Each of the 8 point defects in crystals that contain silicon below appears with its defect formation energy, gap between filled and empty levels and maximum shift of a host atom. The values come from calculations with r2SCAN in the unnamed plane-wave code.

```
crystal	crystal structure	defect	defect formation energy (eV)	gap between filled and empty levels (eV)	max. shift of a host atom (Å)
SiGe2SnO8	P1	Si-on-Ge antisite (site 1 of 2), cell of 36 atoms	-3.738	4.1	0.2
HfSiC2	R3m	F interstitial, cell of 29 atoms	-1.368	0.0	0.1
NiRuSiGe	P2_1	Ge vacancy, cell of 31 atoms	1.822	0.0	0.2
NiRuSi2	P2_1	Si-on-Ni antisite, cell of 32 atoms	3.095	0.0	0.2
BaSi2	P4_332	Ba interstitial, cell of 25 atoms	5.048	0.0	3.1
MgCdSiSnO6	R3	Mg vacancy, cell of 69 atoms	8.875	0.0	0.2
CdSiSnO5	C2/c	Si vacancy, cell of 47 atoms	13.366	0.2	0.7
ScInSi2O7	C2	Si vacancy, cell of 32 atoms	15.673	0.7	1.4
```

The F interstitial in HfSiC2 has the smallest maximum shift of a host atom of the set and the Ba interstitial in BaSi2 the largest, with 0.1 Å and 3.1 Å. As a rule, the crystals with the higher defect formation energy also show the larger maximum shift of a host atom. Compare the Si vacancy in CdSiSnO5 with the Ba interstitial in BaSi2: the defect formation energy of the Si vacancy in CdSiSnO5, 13.366 eV, exceeds that of the Ba interstitial in BaSi2, 5.048 eV, yet the maximum shift of a host atom of the Si vacancy in CdSiSnO5, 0.7 Å, is smaller than the 3.1 Å of the Ba interstitial in BaSi2.